This page gathers minimum direct gaps for 10 crystals that contain zirconium. None of these numbers are measured. They come from PBE calculations run in CP2K. The crystal structures had been relaxed with r2SCAN before these calculations. The mean atomic mass in the table is not a calculated result. It follows directly from the formula.

```
crystal     structure  minimum direct gap (eV)  mean atomic mass (u)
Ba3Zr2S7       I4/mmm                    0.809                 68.24
SrCaZrSnO6      F-43m                    3.956                 43.36
BaZrAl2O6       I-42m                    3.059                 37.85
ZrSi2O6          C222                    5.315                 27.04
ZrSnPb2O6      P4/mmm                    2.325                 72.03
NaLaZrHfO6      F-43m                    2.944                 52.76
SrZr2PbO6       I-42m                    3.448                 57.33
ZrSiO4           P321                    4.641                 30.55
LaZrNO2          Pmma                    1.250                 55.23
ZrHfSi2O8        C222                    3.659                 37.82
```

The largest minimum direct gap in the table belongs to ZrSi2O6 (5.315 eV). The smallest minimum direct gap belongs to Ba3Zr2S7 (0.809 eV). On the whole, a higher mean atomic mass goes with a smaller minimum direct gap in this table. Expect some exceptions. Not every pair follows this. For SrZr2PbO6 the mean atomic mass is 57.33 u and the minimum direct gap is 3.448 eV. For NaLaZrHfO6 they are 52.76 u and 2.944 eV. So the higher mean atomic mass here comes with the larger minimum direct gap. Taking only the 3 crystals that contain silicon, the mean minimum direct gap comes to 4.538 eV. The rest of the table gives 2.542 eV.